Results for crystals of space group P4/mmm that contain iodine: volume per atom and density

For 10 crystals of space group P4/mmm that contain iodine, the table gives the volume per atom and density. These are calculated values, obtained with PBE in VASP. Note that the mean atomic mass comes from the formula alone, not from the calculations.

```
crystal,mean atomic mass (u),volume per atom (Å³),density (g/cm³)
Si2I,61.02,23.78,4.26
AsI,100.91,25.86,6.48
CuGe3Sb2I,93.12,26.26,5.89
Ta2SiI2,128.76,26.52,8.06
LaNiI,108.17,28.32,6.34
Tl3ICl2,135.16,33.05,6.79
AgI2,120.56,34.63,5.78
AgSn2SeI3,114.99,45.34,4.21
Tm2I3,143.71,57.22,4.17
HoSiI4,116.77,74.15,2.62
```

The volume per atom and the mean atomic mass tend to move in the same direction here, so crystals with a larger volume per atom generally have a higher mean atomic mass. The trend does not hold for AgSn2SeI3 and Ta2SiI2. With 45.34 Å³ against 26.52 Å³, AgSn2SeI3 has the larger volume per atom, and still its mean atomic mass, at 114.99 u, is lower than that of Ta2SiI2, at 128.76 u. A second exception is HoSiI4 against Tl3ICl2: HoSiI4 has the larger volume per atom (74.15 Å³ against 33.05 Å³), yet its mean atomic mass of 116.77 u is lower than the 135.16 u of Tl3ICl2. The volume per atom spans from 23.78 Å³ for Si2I to 74.15 Å³ for HoSiI4.